### Crystals of space group P2/c: Debye temperature and longitudinal speed of sound

The table covers 9 crystals of space group P2/c. Each row gives the Debye temperature and longitudinal speed of sound as calculated with MACE-MPA-0 in MACE.

| crystal | elastic Debye temperature (K) | longitudinal speed of sound (km/s) |
|---|---|---|
| YSc4GaN6 | 683.7 | 8.1 |
| ScNbO4 | 530.0 | 7.2 |
| YNbO4 | 476.7 | 6.4 |
| TaGaO4 | 479.3 | 6.1 |
| Co8PdRu | 464.4 | 5.8 |
| LaNbO4 | 404.6 | 5.8 |
| ZnTeO4 | 430.1 | 5.5 |
| LuNbO4 | 412.8 | 5.5 |
| SnPbP2 | 143.0 | 2.9 |

There is a tendency for the Debye temperature to be higher where the longitudinal speed of sound is higher. LaNbO4 and ZnTeO4 go against this: the longitudinal speed of sound of LaNbO4 is higher (5.8 km/s against 5.5 km/s), yet its Debye temperature is lower (404.6 K against 430.1 K).